## Crystals of 5 elements compared by formation energy and density

For 13 crystals of 5 elements, the formation energy and density listed here come from calculations with MACE-MPA-0, carried out in MACE 0.3.16. The mean atomic mass does not come from the calculations at all but simply from the composition in the formula.

| crystal | structure | formation energy (eV/atom) | mean atomic mass (u) | density (g/cm³) |
|---|---|---|---|---|
| SrCaZrTiO6 | Pmm2 | -3.2938 | 36.3 | 4.3 |
| Ba2Sc4ZrNbO12 | Pm | -3.2361 | 41.5 | 5.3 |
| ZrHfTiSiO8 | Imm2 | -3.1906 | 39.5 | 5.9 |
| HfAl4Si2GeO14 | Cm | -2.9404 | 29.1 | 4.3 |
| CaHfSnPbO6 | F-43m | -2.4792 | 64.0 | 7.7 |
| SrZrOsPbO6 | I-4 | -2.2471 | 67.2 | 8.1 |
| Cs2AsPH4O8 | Pm | -1.7729 | 31.5 | 3.3 |
| Na12I2BrClO4 | I4/mmm | -1.4452 | 35.5 | 2.8 |
| CdCuSeSO8 | Cm | -1.1131 | 34.6 | 4.3 |
| Sc3Al3Ga2B4N12 | P3 | -0.9413 | 23.6 | 4.0 |
| Al3GaInAs3P2 | Cm | -0.4411 | 55.2 | 3.9 |
| AlGa2InAs2P2 | Pm | -0.3718 | 61.6 | 4.3 |
| Sc2Nb2Al3GaSb4 | Cm | -0.2690 | 76.1 | 6.3 |

There is a general trend linking the two properties. Crystals whose mean atomic mass is higher mostly have a density that is higher too. Not every crystal follows suit. Although Al3GaInAs3P2 exceeds HfAl4Si2GeO14 in mean atomic mass, with 55.2 u against 29.1 u, its density of 3.9 g/cm³ is lower than that of HfAl4Si2GeO14, which is 4.3 g/cm³. At first sight it seems odd that Al3GaInAs3P2 is the less dense of the two, since its atoms are heavier than those of HfAl4Si2GeO14. The explanation lies in space: each atom of Al3GaInAs3P2 takes up 23.39 Å³ on average, against 11.14 Å³ for HfAl4Si2GeO14, and that more than offsets the extra mass.